Gathered in the table are 15 crystals of three elements, together with their volume per atom and density as calculated with SIESTA 5.4.2 using LDA. Unlike the other entries, the mean atomic mass is taken from the formula rather than from the calculations.

\begin{tabular}{lrrrr}
\hline
crystal & structure & mean atomic mass (u) & volume per atom (Å³) & density (g/cm³) \\
\hline
CdHg2Te3 & P3m1 & 149 & 34.10 & 7.27 \\
AlIn2Sb3 & I-4m2 & 104 & 31.97 & 5.38 \\
LiInI4 & P-3m1 & 105 & 30.95 & 5.63 \\
Sr3SeS2 & P-3m1 & 68 & 26.94 & 4.17 \\
PbSnS2 & R-3m & 98 & 24.47 & 6.62 \\
Pt2Te3S & P3m1 & 134 & 22.03 & 10.11 \\
MgGeP2 & I-42d & 40 & 21.76 & 3.03 \\
InAu6Sn & P4/mmm & 177 & 17.89 & 16.42 \\
Sc2ZnPd & Heusler & 65 & 16.90 & 6.43 \\
Al3B5As8 & Pm & 46 & 16.48 & 4.62 \\
MgZn7Si4 & P-43m & 50 & 16.35 & 5.03 \\
Li3InO2 & Cmce & 28 & 12.67 & 3.66 \\
TaNbN2 & P3m1 & 75 & 12.62 & 9.93 \\
Mn2AuSi & P4/mmm & 84 & 12.46 & 11.16 \\
Ta3NbC4 & Pmmm & 85 & 10.82 & 13.11 \\
\hline
\end{tabular}

At one end of the range of densities stands InAu6Sn with 16.42 g/cm³, at the other MgGeP2 with 3.03 g/cm³. Taken together, the entries show the mean atomic mass growing with the density in most cases, so that a higher density mostly goes with a higher mean atomic mass. One pair that goes against it is TaNbN2 and AlIn2Sb3. Although TaNbN2 has the higher density, 9.93 g/cm³ compared with 5.38 g/cm³, its mean atomic mass of 75 u is lower than the 104 u of AlIn2Sb3. Since density is the mean atomic mass divided by the volume per atom, the lower density of AlIn2Sb3 relative to TaNbN2 despite its heavier atoms is accounted for by their larger volume per atom, 31.97 Å³ against 12.62 Å³. Likewise, Mn2AuSi has a higher density than LiInI4, with 11.16 g/cm³ against 5.63 g/cm³, but its mean atomic mass of 84 u is nonetheless lower than that of LiInI4, which is 105 u. That LiInI4 is less dense than Mn2AuSi even though its atoms are heavier is due to the room they take up, with a volume per atom of 30.95 Å³ compared with 12.46 Å³ for Mn2AuSi.